# Effective electron mass and minimum direct gap for a set of crystals of three elements

This table holds calculated effective electron mass and minimum direct gap for 7 crystals of three elements. The method is rev-vdW-DF2, the program VASP 6.6.1. All structures had first been relaxed, using r2SCAN. The mean atomic mass needs no calculation beyond the formula.

| crystal | electron mass (mₑ) | minimum direct gap (eV) | mean atomic mass (u) |
|---|---|---|---|
| AlIn3N4 (Pm) | 0.070 | 0.37 | 53.4 |
| AlIn3P4 (Pm) | 0.096 | 1.03 | 61.9 |
| CdPbSe2 (P6_3mc) | 0.267 | 1.11 | 119.4 |
| Al2BP3 (P3m1) | 0.351 | 1.30 | 26.3 |
| Si2GeO6 (C2) | 0.520 | 4.96 | 25.0 |
| ZnAu2O4 (I4_1/a) | 1.363 | 1.36 | 74.8 |
| Sc3GaO6 (R3) | 1.833 | 4.36 | 30.1 |

At 1.833 mₑ, the effective electron mass of Sc3GaO6 is the largest in the table. At 0.070 mₑ, that of AlIn3N4 is the smallest. Effective electron mass and minimum direct gap tend to rise together, with a larger effective electron mass mostly paired with a larger minimum direct gap.

Compare ZnAu2O4 with Si2GeO6: effective electron mass 1.363 mₑ against 0.520 mₑ, minimum direct gap 1.36 eV against 4.96 eV. The effective electron mass of ZnAu2O4 is larger, and still its minimum direct gap is smaller. Averaged over the 3 crystals that contain oxygen, the effective electron mass is 1.239 mₑ, against 0.196 mₑ for the others.